This table collects calculated estimated Vickers hardness, transverse speed of sound, elastic constant C12 and minimum direct gap for 7 crystals of two elements. The calculations used rev-vdW-DF2 and were carried out in CP2K 2026.2.

| crystal | structure | estimated Vickers hardness (GPa) | transverse speed of sound (km/s) | C12 (GPa) | minimum direct gap (eV) |
|---|---|---|---|---|---|
| SnC3 | P-4m2 | 15.29 | 4.07 | 47.16 | 0.6 |
| SnC | zinc blende | 12.89 | 3.62 | 77.16 | 1.1 |
| GeC3 | P-4m2 | 34.26 | 6.63 | 32.02 | 1.5 |
| SiC3 | P-4m2 | 40.15 | 8.97 | 19.12 | 2.0 |
| AlP | wurtzite | 7.05 | 4.49 | 56.35 | 2.4 |
| BP | wurtzite | 24.64 | 7.44 | 56.65 | 2.8 |
| Si3N4 | I-43d | 22.55 | 6.61 | 188.03 | 4.2 |

- As a rule, the transverse speed of sound rises as the estimated Vickers hardness rises, although individual crystals deviate.
- SnC3 is an exception to this: its estimated Vickers hardness is higher than that of AlP (15.29 GPa against 7.05 GPa), yet its transverse speed of sound is lower (4.07 km/s against 4.49 km/s).
- Moving down the group in SiC3 40.15 GPa, GeC3 34.26 GPa, SnC3 15.29 GPa, the estimated Vickers hardness drops steadily.
- Across the table, SiC3 is at the top end of the estimated Vickers hardness range with 40.15 GPa, and AlP is at the bottom end with 7.05 GPa.